Calculated electron affinity, ionisation energy and band gap of films with (11-20) faces

The electron affinity, ionisation energy and band gap of 14 films with (11-20) faces were calculated with PBEsol in GPAW and are listed below. The geometries used here come from a relaxation with PBE.

| crystal | crystal structure | film | electron affinity (eV) | ionisation energy (eV) | band gap (eV) |
|---|---|---|---|---|---|
| HgZnTe2(11-20) | P3m1 | 9.0 Å | 4.09 | 5.30 | 1.210 |
| Al2GaSb3(11-20) | P3m1 | 8.8 Å | 3.90 | 4.66 | 0.760 |
| RbLuSe2(11-20) | R-3m | 8.3 Å | 2.38 | 4.47 | 2.092 |
| AlGaAsN(11-20) | R3m | 5.4 Å | 4.82 | 5.07 | 0.251 |
| Cd2AsBr(11-20) | P3m1 | 4.5 Å | 3.62 | 5.50 | 1.880 |
| MgZnO2(11-20) | P3m1 | 6.6 Å | 3.77 | 5.92 | 2.147 |
| CaBe2CS(11-20) | P3m1 | 6.9 Å | 1.57 | 3.54 | 1.973 |
| AlBPN(11-20) | P3m1 | 6.3 Å | 3.41 | 5.28 | 1.862 |
| MnCdS2(11-20) | R3m | 8.2 Å | 4.35 | 4.85 | 0.501 |
| GaInN2(11-20) | R3m | 10.2 Å | 4.74 | 5.37 | 0.629 |
| GaAlP2(11-20) | P3m1 | 5.8 Å | 4.55 | 5.69 | 1.142 |
| Si3Sn(11-20) | R3m | 8.1 Å, H-capped | 3.41 | 4.57 | 1.159 |
| MgCdSe2(11-20) | P3m1 | 6.5 Å | 3.90 | 6.02 | 2.122 |
| SrPbTe2(11-20) | R-3m | 9.4 Å | 3.05 | 4.66 | 1.605 |

Crystals with a larger electron affinity mostly have a smaller band gap. MgCdSe2(11-20) and SrPbTe2(11-20) go against this. MgCdSe2(11-20) has the larger electron affinity (3.90 eV against 3.05 eV), yet its band gap is larger: 2.122 eV against 1.605 eV.